Table of mean nearest-neighbour distance and surface energy for films that contain magnesium

The table lists mean nearest-neighbour distance and surface energy for 11 films that contain magnesium. All values are calculated with PET-OMat-S in UPET.

| crystal | crystal structure | film | mean nearest-neighbour distance (Å) | surface energy (J/m²) |
|---|---|---|---|---|
| Mg2BeCd2Te5(11-20) | R3m | 9.0 Å | 2.68 | 0.19 |
| MgZnHg3Te5(100) | Imm2 | 6.8 Å | 2.77 | 0.18 |
| Mg2CdHgTe4(010) | Cm | 4.7 Å | 2.77 | 0.19 |
| Mg3Au(0001) | P-3c1 | 8.6 Å | 2.80 | 0.76 |
| KMgBi(100) | P4/nmm | 4.9 Å | 3.12 | 0.31 |
| Mg2Zn3Te5(010) | R3m | 4.4 Å | 2.64 | 0.20 |
| MgZr3(111) | Cu3Au type | 7.7 Å | 3.07 | 1.38 |
| MgAlB4(100) | Immm | 9.1 Å | 1.93 | 2.39 |
| Mg2SiSnN4(100) | I-4 | 11.8 Å | 1.88 | 2.65 |
| MgCdSe2(100) | Pmn2_1 | 8.5 Å | 2.57 | 0.35 |
| MgTi(110) | CsCl type | 9.4 Å | 2.84 | 0.94 |

KMgBi(100) has the largest mean nearest-neighbour distance (3.12 Å), and Mg2SiSnN4(100) has the smallest mean nearest-neighbour distance (1.88 Å). Between surface energy and mean nearest-neighbour distance there is no clear trend in these data.